Crystals of four elements: density and electronic permittivity

The table below lists the density and electronic permittivity of 18 crystals of four elements, calculated with r2SCAN in the unnamed plane-wave code. The calculations say nothing about whether all of these crystals can be made. Some of them have not been made and exist only as proposals.

| crystal | density (g/cm³) | electronic relative permittivity |
|---|---|---|
| Na3TaSe3S (R3m) | 2.4 | 2.39 |
| SiGeSn2O8 (C2) | 4.0 | 2.85 |
| CaZnC2O6 (R-3) | 3.5 | 2.90 |
| Ba3SrCaO5 (Cm) | 5.4 | 3.80 |
| CaAlNO (Pmc2_1) | 3.0 | 3.93 |
| HfZn2SiO6 (R3) | 7.2 | 4.15 |
| LaYAl2O6 (R32) | 5.9 | 4.16 |
| Ba2ZnWO6 (Fm-3m) | 7.7 | 4.57 |
| La2YCu3O6 (C2/m) | 5.3 | 4.61 |
| LaY2Cu3O6 (C2/m) | 5.2 | 4.63 |
| Na3SbSe2S2 (Fmm2) | 3.4 | 4.71 |
| Mg2GeSnN4 (Pc) | 4.8 | 5.07 |
| SrMgTi2O6 (Fm-3m) | 4.4 | 5.62 |
| ScAlBN3 (P3m1) | 3.4 | 5.65 |
| ZnCu2SiS4 (Pmn2_1) | 4.0 | 6.70 |
| Sc2CuAgS4 (I-42m) | 3.6 | 6.75 |
| CdSbS2Br (C2/m) | 5.0 | 7.25 |
| Li4Zn4As3P (P-43m) | 4.5 | 9.80 |

For these crystals, knowing the density gives little indication of the electronic permittivity. For the 10 entries that contain oxygen, the electronic permittivity averages 4.12. The remaining entries average 6.04. The highest electronic permittivity in the table belongs to Li4Zn4As3P, at 9.80. The lowest belongs to Na3TaSe3S, at 2.39.